Calculated longitudinal speed of sound, Poisson's ratio, Debye temperature and density for crystals that contain tellurium

This entry collects the longitudinal speed of sound, Poisson's ratio, Debye temperature and density of 8 crystals that contain tellurium. All values come from SevenNet-l3i5 calculations run in SevenNet.

```
crystal     structure  longitudinal speed of sound (km/s)  Poisson's ratio  elastic Debye temperature (K)  density (g/cm³)
WTeO6            P4mm                                7.21           0.2180                          588.8             5.95
Mg2TeSe        P4/mmm                                4.60           0.2664                          298.9             4.45
MnCdTe2        P4/mmm                                3.51           0.3086                          205.0             6.52
La2TeSO2         Aem2                                4.24           0.3188                          260.4             5.91
Mg5TeSe2S2       Imm2                                4.81           0.3263                          273.2             2.95
Cd2TeSe         P-4m2                                3.14           0.3497                          157.7             5.42
Th2AsPTe2       P-4m2                                3.49           0.3536                          185.4             8.45
MnCdTe2         I-42d                                3.29           0.3682                          155.2             5.13
```

Crystals with a higher Debye temperature tend to have a lower Poisson's ratio, though the trend is not strict. Not every pair follows it, however. For Mg5TeSe2S2 the Debye temperature is 273.2 K and for MnCdTe2 (P4/mmm) it is 205.0 K, so Mg5TeSe2S2 has the higher Debye temperature, but its Poisson's ratio of 0.3263 is higher than the 0.3086 found for MnCdTe2 (P4/mmm). Separating out the 3 crystals that contain cadmium gives a mean Poisson's ratio of 0.3422 for that group and 0.2966 for the remainder. At 0.3682, the Poisson's ratio of MnCdTe2 (I-42d) is the highest listed, whereas that of WTeO6, at 0.2180, is the lowest.